# Crystals of space group C2 and their computed transverse speed of sound, shear modulus and minimum optical phonon frequency

Here we have 14 crystals of space group C2. Their transverse speed of sound, shear modulus and minimum optical phonon frequency were computed with PET-OMAD-S, using UPET.

\begin{tabular}{lrrr}
\hline
crystal & transverse speed of sound (km/s) & shear modulus (GPa) & min. optical phonon at Γ (cm⁻¹) \\
\hline
Hf2SiGe3 & 2.898 & 83 & 94.9 \\
SiGe4Sn & 2.390 & 32 & 28.2 \\
Li2In2Te3S & 1.609 & 12 & 48.5 \\
W3Mo5 & 2.731 & 103 & 103.8 \\
Si11Ge & 4.372 & 50 & 112.2 \\
TiTaSi3Ge & 3.900 & 112 & 138.9 \\
In2Au2Te3S & 1.440 & 15 & 20.6 \\
TaNb3P4 & 3.532 & 97 & 124.1 \\
Mg2Cd2P2BrCl & 1.712 & 10 & 47.1 \\
In2Ag2Te3S & 1.540 & 14 & 28.9 \\
TiNbSi3Ge & 4.382 & 109 & 151.0 \\
Ta2SiGe3 & 3.142 & 108 & 111.4 \\
Cu2NCl & 1.436 & 11 & 93.8 \\
Sc4Te3Se3 & 1.750 & 16 & 70.2 \\
\hline
\end{tabular}

There is a clear tendency in the table for a higher minimum optical phonon frequency to come with a higher transverse speed of sound. The tendency does not hold for Cu2NCl and SiGe4Sn. The minimum optical phonon frequency is 93.8 cm⁻¹ for Cu2NCl and 28.2 cm⁻¹ for SiGe4Sn, while the transverse speed of sound is 1.436 km/s and 2.390 km/s respectively, so the transverse speed of sound of Cu2NCl is lower.